## Band gap, electron affinity and ionisation energy in a set of films that contain lithium

In this example we look at 8 films that contain lithium. For each of them the table gives the band gap, electron affinity and ionisation energy, all calculated with HSE06@PBE using GPAW. The structures used here were not relaxed with the same method but had been relaxed beforehand with PBEsol.

```
crystal,crystal structure,film,band gap (eV),electron affinity (eV),ionisation energy (eV)
Li2NbBiO6(11-20),R-3,10.4 Å,2.4,6.0,8.399
LiGaS2(10-10),P-3m1,18.3 Å,2.2,4.6,6.869
LiZn2AgP2(110),–,"8 Å, Ag at the surface",1.2,3.7,4.909
Na3LiS4(11-20),P-6m2,6.5 Å,2.3,2.5,4.841
LiI(110),rock salt,8.4 Å,4.6,1.8,6.453
Li2S(110),antifluorite,12.0 Å,4.5,1.6,6.099
NaLiCl2(11-20),R-3m,11.3 Å,6.0,1.4,7.463
LiF(001),rock salt,10.0 Å,8.7,0.7,9.443
```

Reading down the column, we find that the electron affinity is largest for Li2NbBiO6(11-20), at 6.0 eV, and smallest for LiF(001), at 0.7 eV. As a rule of thumb for this table, a larger electron affinity mostly comes with a smaller band gap, even if not every pair of crystals follows it. Not every pair follows the trend, however. Li2NbBiO6(11-20) has a larger electron affinity than LiZn2AgP2(110), with 6.0 eV compared with 3.7 eV, but its band gap of 2.4 eV is larger than the 1.2 eV of LiZn2AgP2(110).